For 9 crystals of space group P-6m2 that contain gold, we calculated the density, formation energy and volume per atom with PET-OMat-S in UPET, and the results are collected in the table below. The column of mean atomic masses follows from the composition alone and required no calculation.

```
crystal     density (g/cm³)  formation energy (eV/atom)  mean atomic mass (u)  volume per atom (Å³)
InAgAu4                14.8                       -0.07                168.43                18.892
AgAu4Sb                14.5                        0.02                169.59                19.443
InCuAu                 11.6                       -0.01                125.11                17.920
AlInCu2Au2             11.4                       -0.08                110.47                16.051
RbTl6Au4               11.3                       -0.12                190.88                27.943
LaAgAu                  9.9                       -0.60                147.92                24.714
RbIn6Au4                9.6                       -0.28                142.02                24.593
RbGa6Au4                9.6                       -0.26                117.43                20.412
RbAl6Au4                8.1                       -0.36                 94.11                19.198
```

Of all entries, InAgAu4 has the highest density (14.8 g/cm³) and RbAl6Au4 the lowest (8.1 g/cm³). A higher formation energy is, for most entries, accompanied by a higher density. For RbIn6Au4 and LaAgAu, the trend does not hold: the formation energy is -0.28 eV/atom for RbIn6Au4 and -0.60 eV/atom for LaAgAu, whereas the density is 9.6 g/cm³ and 9.9 g/cm³, respectively, so the density of RbIn6Au4 is lower.